The calculations used PBEsol as implemented in VASP. They were carried out for 7 crystals of space group P2_1. The table gives the resulting density, formation energy and volume per atom. Unlike the other columns, the mean atomic mass is fixed by the formula.

```
crystal     density (g/cm³)  formation energy (eV/atom)  volume per atom (Å³)  mean atomic mass (u)
WMoGe2                11.64                     −0.0681                 15.16                   106
NiRuSiGe               8.58                     −0.4855                 12.60                    65
FeMoSi2                6.86                     −0.4389                 12.58                    52
ZrMoO4                 6.38                     −2.6260                 10.89                    42
ScNbO4                 5.18                     −3.1858                 10.78                    34
ScAlInN3               4.81                     −1.0860                 13.15                    38
Na5InSe2S2             3.07                     −0.9933                 24.48                    45
```

The mean atomic mass and the density tend to rise together. This holds for most, though not necessarily all, entries. Na5InSe2S2 and ScNbO4 go against this tendency. Na5InSe2S2 has the higher mean atomic mass, 45 u against 34 u. Yet its density is lower, 3.07 g/cm³ against 5.18 g/cm³. Na5InSe2S2 is less dense than ScNbO4, although its atoms are heavier. The reason is the space per atom. Each atom of Na5InSe2S2 occupies 24.48 Å³. In ScNbO4 the value is 10.78 Å³. Taken together, the 3 crystals that contain molybdenum average 8.29 g/cm³ in density. The remaining crystals average 5.41 g/cm³. No crystal in the table exceeds the density of WMoGe2, which is 11.64 g/cm³. None falls below that of Na5InSe2S2, which is 3.07 g/cm³.